### Calculated density and mean nearest-neighbour distance of crystals that contain copper

The table lists the density and mean nearest-neighbour distance of 11 crystals that contain copper, calculated with PBE in CP2K. Unlike the other columns, the mean atomic mass comes from the formula alone.

```
crystal      structure  density (g/cm³)  mean atomic mass (u)  mean nearest-neighbour distance (Å)
Cu2O             Pn-3m             5.88                  47.7                               1.8720
MgCu2SiO4        P-3m1             4.48                  30.4                               1.8726
TiCuO2            R-3m             5.18                  35.9                               1.9412
Cr3CuC           Pm-3m             6.88                  46.3                               2.0698
ScCu2PS2        I4/mmm             3.94                  44.5                               2.4325
AlCuSe2          I-42d             4.58                  62.1                               2.4394
Al3CoCu2          Fmm2             5.32                  44.5                               2.4478
TiCu            P4/nmm             6.35                  55.7                               2.6164
Cu3Ge       Cu3Au type             8.30                  65.8                               2.6509
Cs2AlCuCl6       Fm-3m             3.65                  56.9                               2.6588
CuAgRu2           P2/m            10.73                  93.4                               2.6894
```

At 2.6894 Å, the mean nearest-neighbour distance of CuAgRu2 is the largest in the table. At 1.8720 Å, that of Cu2O is the smallest. Crystals with a larger mean nearest-neighbour distance mostly have a higher mean atomic mass as well. ScCu2PS2 and Cu2O run against this: ScCu2PS2 has the larger mean nearest-neighbour distance (2.4325 Å against 1.8720 Å), yet its mean atomic mass is lower (44.5 u against 47.7 u). Similar mean nearest-neighbour distance does not mean similar mean atomic mass: Cs2AlCuCl6 and CuAgRu2 have 2.6588 Å and 2.6894 Å, but 56.9 u and 93.4 u. Such calculations leave open whether all of these crystals can be made. Several exist only on paper.